The following table covers 10 crystals with the rock-salt structure and gives their Fermi velocity, lattice parameter a and maximum zone-centre phonon frequency without LO shift as calculated with RPBE in VASP.

| crystal | mean Fermi velocity (×10⁵ m/s) | a (Å) | max. phonon at Γ, no LO shift (cm⁻¹) |
|---|---|---|---|
| ScBi | 5.9 | 6.1011 | 173.97 |
| ScSb | 6.3 | 5.9494 | 197.50 |
| TaSi | 6.4 | 5.1777 | 348.52 |
| TaP | 7.2 | 5.0883 | 250.48 |
| TaB | 6.1 | 4.6217 | 573.05 |
| ZrN | 9.8 | 4.6195 | 463.91 |
| HfN | 10.5 | 4.5602 | 474.05 |
| TaC | 9.4 | 4.4971 | 527.24 |
| TiN | 6.8 | 4.2764 | 487.27 |
| VC | 4.5 | 4.1812 | 524.97 |

A higher maximum zone-centre phonon frequency without LO shift usually goes with a smaller lattice parameter a in this set. Compare TaB and TiN. The maximum zone-centre phonon frequency without LO shift of TaB is higher, 573.05 cm⁻¹ against 487.27 cm⁻¹, yet its lattice parameter a of 4.6217 Å is larger than the 4.2764 Å of TiN. The maximum zone-centre phonon frequency without LO shift ranges from 173.97 cm⁻¹ for ScBi up to 573.05 cm⁻¹ for TaB. Along TiN 487.27 cm⁻¹, ZrN 463.91 cm⁻¹, HfN 474.05 cm⁻¹, where only one element moves down its group, the maximum zone-centre phonon frequency without LO shift neither rises nor falls all the way.